Surface energy, mean nearest-neighbour distance and density of states near the Fermi level for a set of films that contain strontium

This table holds 11 films that contain strontium. Each row gives the surface energy, mean nearest-neighbour distance and density of states near the Fermi level, calculated with PBE in VASP 6.6.1.

```json
[
  {"crystal": "SrPb(010)", "crystal structure": "Cmcm", "film": "18.6 Å", "surface energy (J/m²)": 0.309, "mean nearest-neighbour distance (Å)": 3.339, "DOS within 0.2 eV of the Fermi level (states/eV per atom)": 0.4},
  {"crystal": "Sr2Ag2PbAs(11-20)", "crystal structure": "P-6m2", "film": "7.1 Å", "surface energy (J/m²)": 0.668, "mean nearest-neighbour distance (Å)": 2.863, "DOS within 0.2 eV of the Fermi level (states/eV per atom)": 0.8},
  {"crystal": "Sr2CuO3(100)", "crystal structure": "Immm", "film": "5.3 Å", "surface energy (J/m²)": 1.483, "mean nearest-neighbour distance (Å)": 2.086, "DOS within 0.2 eV of the Fermi level (states/eV per atom)": 0.5},
  {"crystal": "BaSrMg2(010)", "crystal structure": "Cm", "film": "4.1 Å", "surface energy (J/m²)": 0.467, "mean nearest-neighbour distance (Å)": 3.427, "DOS within 0.2 eV of the Fermi level (states/eV per atom)": 1.2},
  {"crystal": "SrMg(110)", "crystal structure": "CsCl type", "film": "17.8 Å", "surface energy (J/m²)": 0.493, "mean nearest-neighbour distance (Å)": 3.543, "DOS within 0.2 eV of the Fermi level (states/eV per atom)": 1.0},
  {"crystal": "SrZrGaSb(010)", "crystal structure": "Amm2", "film": "6.3 Å", "surface energy (J/m²)": 0.924, "mean nearest-neighbour distance (Å)": 2.814, "DOS within 0.2 eV of the Fermi level (states/eV per atom)": 1.2},
  {"crystal": "SrNi2As2(101)", "crystal structure": "I4/mmm", "film": "11.6 Å", "surface energy (J/m²)": 0.697, "mean nearest-neighbour distance (Å)": 2.490, "DOS within 0.2 eV of the Fermi level (states/eV per atom)": 0.7},
  {"crystal": "SrSi(100)", "crystal structure": "Cmcm", "film": "9.6 Å", "surface energy (J/m²)": 0.877, "mean nearest-neighbour distance (Å)": 2.843, "DOS within 0.2 eV of the Fermi level (states/eV per atom)": 0.6},
  {"crystal": "SrAg2(110)", "crystal structure": "Imma", "film": "4.1 Å", "surface energy (J/m²)": 0.675, "mean nearest-neighbour distance (Å)": 2.925, "DOS within 0.2 eV of the Fermi level (states/eV per atom)": 0.3},
  {"crystal": "SrCo2As2(101)", "crystal structure": "I4/mmm", "film": "3.7 Å", "surface energy (J/m²)": 0.966, "mean nearest-neighbour distance (Å)": 2.455, "DOS within 0.2 eV of the Fermi level (states/eV per atom)": 1.5},
  {"crystal": "Sr2CrO4(001)", "crystal structure": "I4/mmm", "film": "12.7 Å", "surface energy (J/m²)": 0.570, "mean nearest-neighbour distance (Å)": 2.119, "DOS within 0.2 eV of the Fermi level (states/eV per atom)": 0.4}
]
```

Sr2CuO3(100) has the highest surface energy in the table, at 1.483 J/m². SrPb(010) has the lowest, at 0.309 J/m². Crystals with a larger mean nearest-neighbour distance mostly have a lower surface energy. An exception is SrSi(100) against Sr2CrO4(001). Its mean nearest-neighbour distance is larger (2.843 Å against 2.119 Å), yet its surface energy is higher (0.877 J/m² against 0.570 J/m²). We see the same break with SrMg(110) and SrPb(010). For SrMg(110), the mean nearest-neighbour distance is 3.543 Å and the surface energy is 0.493 J/m². For SrPb(010), the mean nearest-neighbour distance is 3.339 Å and the surface energy is 0.309 J/m². So SrMg(110) has the larger mean nearest-neighbour distance, yet its surface energy is higher. Sr2CuO3(100) and Sr2CrO4(001) have nearly the same mean nearest-neighbour distance, 2.086 Å and 2.119 Å. Their surface energy differs clearly: 1.483 J/m² against 0.570 J/m².